### Calculated band gap, mean nearest-neighbour distance and surface energy of films that contain zinc

Calculations with PW91, performed in SIESTA, provide the band gap, mean nearest-neighbour distance and surface energy of the 7 films that contain zinc shown below.

| crystal | crystal structure | film | band gap (eV) | mean nearest-neighbour distance (Å) | surface energy (J/m²) |
|---|---|---|---|---|---|
| ZnCdTe2(11-20) | R3m | 9.0 Å | 1.6 | 2.716 | 0.227 |
| MgZnTe2(100) | Pmn2_1 | 8.9 Å | 2.4 | 2.689 | 0.271 |
| ZnS2(001) | Pa-3 | 12.0 Å | 1.5 | 2.240 | 0.299 |
| ZnCdO2(110) | P4/mmm | 6.8 Å | 0.0 | 2.191 | 0.606 |
| Mg2ZnO3(001) | Immm | 9.1 Å | 1.4 | 2.060 | 2.213 |
| MgZnO2(11-20) | R-3m | 4.5 Å | 0.2 | 2.043 | 2.120 |
| ZnO(10-10) | wurtzite | 8.5 Å | 1.2 | 1.933 | 1.060 |

There is a general tendency for the mean nearest-neighbour distance to be larger when the band gap is larger. Compared with ZnCdO2(110), ZnO(10-10) has a larger band gap (1.2 eV versus 0.0 eV) but a smaller mean nearest-neighbour distance (1.933 Å versus 2.191 Å), contrary to the general pattern.